Lattice parameter a and density for a set of crystals of space group P312

PET-OMAD-S calculations performed in UPET provide the lattice parameter a and density of the 16 crystals of space group P312 collected here. No calculation is needed for the mean atomic mass, which follows from the composition given by the formula.

\begin{tabular}{lrrr}
\hline
crystal & mean atomic mass (u) & a (Å) & density (g/cm³) \\
\hline
CuAuSn2 & 124 & 7.308 & 10.1 \\
SrBiAsS6 & 63 & 6.377 & 4.1 \\
V6BiN2 & 60 & 5.542 & 7.5 \\
V6SbN2 & 51 & 5.503 & 6.4 \\
ScGaCu2O4 & 38 & 5.350 & 5.4 \\
V6AsN2 & 45 & 5.271 & 6.3 \\
SrBiAsO6 & 52 & 5.265 & 6.0 \\
PbSbAsO6 & 56 & 5.154 & 6.7 \\
V6PN2 & 41 & 5.133 & 5.9 \\
TiAl10W & 42 & 4.891 & 4.5 \\
NbAl7Rh3W & 65 & 4.867 & 7.2 \\
LiPtClO6 & 37 & 4.865 & 5.8 \\
Al7Rh3WMo & 65 & 4.861 & 7.4 \\
TaAl7Rh3W & 72 & 4.859 & 8.1 \\
TiAl7Rh3W & 61 & 4.843 & 6.9 \\
LiPdClO6 & 27 & 4.823 & 4.3 \\
\hline
\end{tabular}

CuAuSn2 and SrBiAsS6 mark the two ends of the density range, at 10.1 g/cm³ and 4.1 g/cm³ respectively. Mean atomic mass and density are positively correlated in this set: crystals whose mean atomic mass is higher mostly have a higher density.

The trend does not hold for SrBiAsS6 and V6AsN2. Although the mean atomic mass of SrBiAsS6, 63 u, is higher than that of V6AsN2, 45 u, the density of SrBiAsS6 (4.1 g/cm³) is lower than that of V6AsN2 (6.3 g/cm³). Although the atoms of SrBiAsS6 are heavier, it is the less dense of the two, because they take up more room: a volume per atom of 25.158 Å³ against 12.024 Å³ for V6AsN2. Since density is the mean atomic mass divided by the volume per atom, this accounts for the difference entirely. Replacing one element successively by those below it in its group raises the density at each step (V6PN2 5.9 g/cm³, V6AsN2 6.3 g/cm³, V6SbN2 6.4 g/cm³, V6BiN2 7.5 g/cm³).